## Calculated minimum direct gap and effective electron mass of crystals that contain oxygen

For 13 crystals that contain oxygen, the following table gives the minimum direct gap and effective electron mass. All values were calculated with mTASK, using VASP. The geometries were not relaxed with the method used here but beforehand with HSE06.

```
crystal           structure  minimum direct gap (eV)  electron mass (mₑ)
AlCuO2                 R-3m                      3.4                0.73
SrSnO3                 Imma                      3.4                0.33
Zn2SiO4                Cmmm                      3.6                0.30
BaTiO3                 Amm2                      3.9                0.87
SrZrAl2O6               R32                      4.8                1.42
NaScO2                 R-3m                      5.5                0.63
ScAgO2                 R-3m                      4.1                0.61
KTaO3      cubic perovskite                      3.9                0.43
SiO2               P6_3/mmc                      9.1                0.58
Ba3SnO4                Amm2                      3.7                0.92
TaAgO3     cubic perovskite                      3.1                0.44
ZrAl2PbO6               R32                      3.8                1.34
CuScO2                 R-3m                      3.2                0.71
```

In this table, minimum direct gap and effective electron mass show no clear relation to each other. The mean effective electron mass is 1.16 mₑ for the 3 crystals that contain aluminium and 0.58 mₑ for the rest of the table. No crystal in the table exceeds SrZrAl2O6 in effective electron mass, which reaches 1.42 mₑ there, and none falls below Zn2SiO4, at 0.30 mₑ.